### On the bulk modulus and band gap of crystals that contain sulfur

PBEsol calculations in VASP give the bulk modulus and band gap shown below for 11 crystals that contain sulfur.

```
crystal           bulk modulus (GPa)  band gap (eV)
Y2PS (P4/mmm)                     98          0.000
SeS (P4/mmm)                      87          0.000
Cd4SeS3 (Amm2)                    59          0.764
SrPbS2 (P4/mmm)                   57          0.766
Cd6TeS5 (P3m1)                    57          0.000
Cd4TeSeS2 (P3m1)                  52          0.000
Mg2Zn2Te3S (Cm)                   47          1.058
TiSnS4 (Imma)                     42          0.000
Ga4Te2SeS3 (Cm)                   27          1.817
Na8Se3S (Pm-3m)                   27          2.083
Cs2S (P6_3/mmc)                   19          2.184
```

Where the band gap is larger, the bulk modulus is usually lower. One case against the tendency is SrPbS2 versus TiSnS4: band gap 0.766 eV against 0.000 eV, but bulk modulus 57 GPa against 42 GPa, so the bulk modulus of SrPbS2 is higher.

Band gaps from PBEsol tend to fall below measured ones.